What follows are 16 crystals of four elements with their effective electron mass and mean nearest-neighbour distance. Every value comes from our own r2SCAN calculations in the unnamed code.

| crystal | structure | electron mass (mₑ) | mean nearest-neighbour distance (Å) |
|---|---|---|---|
| Sc3AgAs2Se2 | P-4m2 | 1.429 | 2.609 |
| Ti4Pd3PtGe4 | P-43m | 1.042 | 2.563 |
| AlInC3N6 | R3c | 0.950 | 1.379 |
| BaSc2ZrO6 | R32 | 0.735 | 2.063 |
| La3LuAl4O12 | Im-3m | 0.538 | 2.032 |
| Cs2Ba2Br3Cl3 | Pmm2 | 0.449 | 3.178 |
| HfSi2SnO8 | Cmmm | 0.414 | 1.837 |
| KNaH2S2 | Pm | 0.394 | 1.841 |
| Mg4Cu4AsP3 | P-43m | 0.367 | 2.517 |
| YSc2In2N5 | Imm2 | 0.326 | 2.286 |
| Sc4Al3InN8 | P2/m | 0.324 | 2.124 |
| Sr2YInTe5 | Cmc2_1 | 0.248 | 2.997 |
| MgPb3Te2Se2 | R3m | 0.236 | 3.037 |
| AlGa2In3N6 | P31m | 0.122 | 1.967 |
| AlCd2AgTe4 | P1 | 0.114 | 2.695 |
| AlGa2SbAs2 | Imm2 | 0.071 | 2.503 |

Knowing the mean nearest-neighbour distance of a crystal here does not tell you much about its effective electron mass. The mean nearest-neighbour distance barely differs between Ti4Pd3PtGe4 (2.563 Å) and Mg4Cu4AsP3 (2.517 Å). The effective electron mass does: 1.042 mₑ against 0.367 mₑ.